### Comparing crystals with the rock-salt structure by elastic constant C12 and volume per atom

In this example, VASP and PW91 were used to calculate the elastic constant C12 and volume per atom for 7 crystals with the rock-salt structure, and the results are collected in the table below. Keep in mind that the mean atomic mass needs no calculation of this kind, since the formula already fixes it.

| crystal | C12 (GPa) | volume per atom (Å³) | mean atomic mass (u) |
|---|---|---|---|
| GeS | 12.0 | 20.13 | 52.3 |
| ZrN | 109.8 | 12.15 | 52.6 |
| InN | 115.6 | 13.05 | 64.4 |
| ScN | 106.2 | 11.51 | 29.5 |
| VN | 170.2 | 8.78 | 32.5 |
| HfN | 114.4 | 11.68 | 96.2 |
| GeSe | 8.7 | 22.77 | 75.8 |

As a general pattern, the elastic constant C12 tends to be lower where the volume per atom is larger. Some crystals may not follow it. Not every pair follows it. Compare InN and ScN: the volume per atom of InN is 13.05 Å³, that of ScN is 11.51 Å³, but for the elastic constant C12 we find 115.6 GPa for InN and 106.2 GPa for ScN, so the elastic constant C12 of InN is higher. Looking down the column, VN has the highest elastic constant C12 in the table (170.2 GPa), while GeSe has the lowest (8.7 GPa).